The table below lists the surface energy and mean nearest-neighbour distance of 19 films with (010) faces, all calculated with PET-MAD-S 1.6 in UPET.

| crystal | crystal structure | film | surface energy (J/m²) | mean nearest-neighbour distance (Å) |
|---|---|---|---|---|
| B4PN3(010) | Cm | 6.8 Å | 0.55 | 1.5728 |
| VRuO4(010) | Cmmm | 10.0 Å | 0.88 | 1.8599 |
| TiB(010) | Pnma | 6.1 Å | 3.32 | 2.0005 |
| Ta3B4(010) | Immm | 4.9 Å | 3.95 | 2.0308 |
| Ga2AsN(010) | Cm | 10.7 Å | 0.62 | 2.0491 |
| Ta3CN2(010) | Amm2 | 9.2 Å | 3.09 | 2.0491 |
| TaNbVC3(010) | Imm2 | 4.4 Å | 1.77 | 2.1217 |
| YSc5N6(010) | Cmmm | 6.8 Å | 1.63 | 2.2439 |
| CuSbS2(010) | Pnma | 3.8 Å | 0.22 | 2.2737 |
| Pt2TeSe2S(010) | Cm | 5.7 Å | 0.93 | 2.4052 |
| CuIrGe2(010) | Pnnm | 9.8 Å | 1.26 | 2.4522 |
| IrRuGe2(010) | Pmn2_1 | 17.6 Å | 2.23 | 2.4786 |
| Al2CuRh(010) | C2/m | 8.6 Å | 1.80 | 2.5002 |
| TiSi2(010) | Fddd | 12.3 Å | 2.02 | 2.5010 |
| TiPdSi2(010) | Pmn2_1 | 5.7 Å | 1.01 | 2.5105 |
| BaGa2As2(010) | P2_1/c | 4.9 Å | 0.71 | 2.5288 |
| CuAu(010) | C2/m | 13.7 Å | 1.32 | 2.6342 |
| TiW5(010) | Cmmm | 6.7 Å | 3.51 | 2.6907 |
| InAgBi(010) | Imm2 | 4.2 Å | 0.32 | 2.9992 |

No clear relation between the mean nearest-neighbour distance and the surface energy was seen in this table. The surface energy of Ta3B4(010) (3.95 J/m²) differed clearly from that of Ga2AsN(010) (0.62 J/m²), even though their mean nearest-neighbour distance was nearly equal (2.0308 Å and 2.0491 Å).